# Films that contain niobium: ionisation energy, minimum direct gap, surface energy and mean nearest-neighbour distance

Calculations with PBEsol, run in VASP 6.6.1, provide the ionisation energy, minimum direct gap, surface energy and mean nearest-neighbour distance of the 7 films that contain niobium in the table below.

| crystal | crystal structure | film | ionisation energy (eV) | minimum direct gap (eV) | surface energy (J/m²) | mean nearest-neighbour distance (Å) |
|---|---|---|---|---|---|---|
| Li2TaNbO6(010) | Amm2 | 6.6 Å | 7.8 | 3.971 | 0.150 | 1.87 |
| NbAlO4(100) | C2/m | 17.4 Å | 7.7 | 3.289 | 1.488 | 1.86 |
| Li2NbSbO6(010) | Amm2 | 10.0 Å | 7.6 | 1.363 | 0.151 | 1.89 |
| LuNbO4(110) | I4_1/amd | 10.1 Å | 7.4 | 3.717 | 0.811 | 1.90 |
| LiNbO3(11-20) | R-3 | 10.4 Å | 7.1 | 3.767 | 0.990 | 1.89 |
| NaNbO3(10-11) | R-3 | 17.7 Å | 6.5 | 3.974 | 0.686 | 1.97 |
| HfNb2O6(001) | P4_2/mnm | 4.5 Å | 4.7 | 1.777 | 1.479 | 1.93 |

When we move to crystals whose mean nearest-neighbour distance is larger, the ionisation energy mostly becomes lower. The tendency does not hold for Li2TaNbO6(010) and NbAlO4(100). Although Li2TaNbO6(010) has a larger mean nearest-neighbour distance (1.87 Å against 1.86 Å), its ionisation energy is higher than that of NbAlO4(100) (7.8 eV against 7.7 eV). The smallest mean nearest-neighbour distance belongs to NbAlO4(100) (1.86 Å), the largest mean nearest-neighbour distance to NaNbO3(10-11) (1.97 Å).